The table below lists the mean nearest-neighbour distance and density of 12 crystals that contain phosphorus, all calculated with PBEsol in ABINIT 10.8.3.

| crystal | structure | mean nearest-neighbour distance (Å) | density (g/cm³) |
|---|---|---|---|
| B4P3N | P-43m | 1.7814 | 3.1 |
| Al2GaBP2N2 | Pm | 1.8688 | 3.5 |
| AlInP2 | R3m | 2.4075 | 3.7 |
| GaP | wurtzite | 2.3537 | 4.2 |
| AlGa2As2P | Imm2 | 2.4127 | 4.4 |
| Ga2AsP | I-42d | 2.3826 | 4.8 |
| Ga2In2AsP3 | Pm | 2.4232 | 4.8 |
| GaInAsP | P3m1 | 2.4727 | 5.0 |
| Ga4Sb2AsP | Cm | 2.4614 | 5.3 |
| GaIn2Sb2P | P3m1 | 2.6087 | 5.4 |
| GaIn3Sb3P | Pmm2 | 2.6053 | 5.5 |
| TlSb2P3 | P-6m2 | 2.5534 | 5.5 |

Of the crystals in the table, 4 contain antimony. Their density averages 5.4 g/cm³, against 4.2 g/cm³ for the others. There is a tendency, rather than a strict rule, for a higher density to accompany a larger mean nearest-neighbour distance. One case running against this is Ga2AsP, whose density (4.8 g/cm³) exceeds that of AlGa2As2P (4.4 g/cm³) while its mean nearest-neighbour distance (2.3826 Å) is smaller than that of AlGa2As2P (2.4127 Å).